**Data on effective hole mass, mean nearest-neighbour distance and effective electron mass for crystals of space group Fmmm**

We report the calculated effective hole mass, mean nearest-neighbour distance and effective electron mass of 8 crystals of space group Fmmm. All values come from r2SCAN runs in VASP 6.6.1.

```
crystal	hole mass (mₑ)	mean nearest-neighbour distance (Å)	electron mass (mₑ)
Cs2Pb2Br3Cl3	0.2	3.119	0.23
Rb2Pt3Se4	0.8	2.748	0.68
Cs2AgAuBr2Cl4	0.3	2.667	0.30
Rb2Pt3S4	1.1	2.625	0.87
PdPt3S4	0.5	2.322	0.80
HfSiGe2Sn4O16	1.9	1.928	0.27
Ca5Mg3C16	1.5	1.625	0.49
Ca3Mg5C16	1.5	1.597	0.47
```

In most cases, the effective hole mass is smaller where the mean nearest-neighbour distance is larger. HfSiGe2Sn4O16 departs from this trend: its mean nearest-neighbour distance of 1.928 Å exceeds the 1.597 Å of Ca3Mg5C16, yet its effective hole mass of 1.9 mₑ is larger than the 1.5 mₑ of Ca3Mg5C16. Although Cs2AgAuBr2Cl4 and Rb2Pt3S4 share almost the same mean nearest-neighbour distance (2.667 Å, 2.625 Å), their effective hole masses differ clearly, at 0.3 mₑ and 1.1 mₑ. At the extremes of mean nearest-neighbour distance lie Cs2Pb2Br3Cl3, with 3.119 Å, and Ca3Mg5C16, with 1.597 Å.